# Minimum optical phonon frequency, Fermi velocity and density of states near the Fermi level of crystals that contain gold

This entry gives minimum optical phonon frequency, Fermi velocity and density of states near the Fermi level for 12 crystals that contain gold. The values come from PBEsol calculations in VASP 6.6.1.

| crystal | min. optical phonon at Γ (cm⁻¹) | mean Fermi velocity (×10⁵ m/s) | DOS within 0.2 eV of the Fermi level (states/eV per atom) |
|---|---|---|---|
| AlCu2Au (F-43m) | 121 | 12.2 | 0.3 |
| MgScAu2 (Heusler) | 66 | 7.4 | 0.5 |
| MnAuSb (half-Heusler) | 129 | 4.6 | 0.5 |
| TiAlAu2 (Heusler) | 82 | 4.3 | 0.6 |
| InCuAu (half-Heusler) | 115 | 11.0 | 0.4 |
| Cu2AuBi (F-43m) | 56 | 7.3 | 0.5 |
| Zn2CuAu (Heusler) | 105 | 13.7 | 0.2 |
| ScAlAu2 (Heusler) | 69 | 7.0 | 0.4 |
| CdAuSb (half-Heusler) | 101 | 9.2 | 0.3 |
| ZnAu (NiAs type) | 82 | 10.8 | 0.3 |
| ZnAlAu (half-Heusler) | 161 | 12.0 | 0.3 |
| InAgAu2 (F-43m) | 92 | 13.2 | 0.3 |

For Fermi velocity, the top value is 13.7 ×10⁵ m/s, for Zn2CuAu. The bottom value is 4.3 ×10⁵ m/s, for TiAlAu2. A higher Fermi velocity mostly goes with a lower density of states near the Fermi level in this table.

Compare MgScAu2 with ScAlAu2. MgScAu2 has the higher Fermi velocity (7.4 ×10⁵ m/s against 7.0 ×10⁵ m/s), but its density of states near the Fermi level is higher (0.5 states/eV per atom against 0.4 states/eV per atom). InCuAu and CdAuSb also break the trend. InCuAu has the higher Fermi velocity (11.0 ×10⁵ m/s against 9.2 ×10⁵ m/s), but its density of states near the Fermi level of 0.4 states/eV per atom is higher than the 0.3 states/eV per atom of CdAuSb. The mean Fermi velocity is 12.2 ×10⁵ m/s over the 3 crystals that contain zinc. Over the others it is 8.5 ×10⁵ m/s.